We calculated the lattice parameter c, density and mean nearest-neighbour distance of 6 crystals of space group P-4m2 that contain antimony with revPBE+D3(BJ) in CP2K 2026.2, and the table summarizes the results. Unlike the other columns, the mean atomic mass follows from the chemical formula and needs no calculation.

| crystal | c (Å) | density (g/cm³) | mean nearest-neighbour distance (Å) | mean atomic mass (u) |
|---|---|---|---|---|
| GaInSb2 | 6.3468 | 5.64 | 2.705 | 107.0 |
| In2SbAs | 6.3082 | 5.63 | 2.705 | 106.6 |
| Ga2SbAs | 5.8967 | 5.47 | 2.522 | 84.0 |
| AlBSb2 | 5.8194 | 5.11 | 2.404 | 70.3 |
| InAlSb2 | 6.3076 | 5.11 | 2.697 | 96.3 |
| GaAlSb2 | 6.0904 | 4.96 | 2.643 | 85.1 |

The lattice parameter c ranges from 5.8194 Å for AlBSb2 to 6.3468 Å for GaInSb2. Ranking the crystals by mean atomic mass gives the same sequence as ranking them by lattice parameter c, with no exceptions. If we separate out the 3 crystals that contain indium, their mean lattice parameter c comes to 6.3209 Å, against 5.9355 Å for the rest.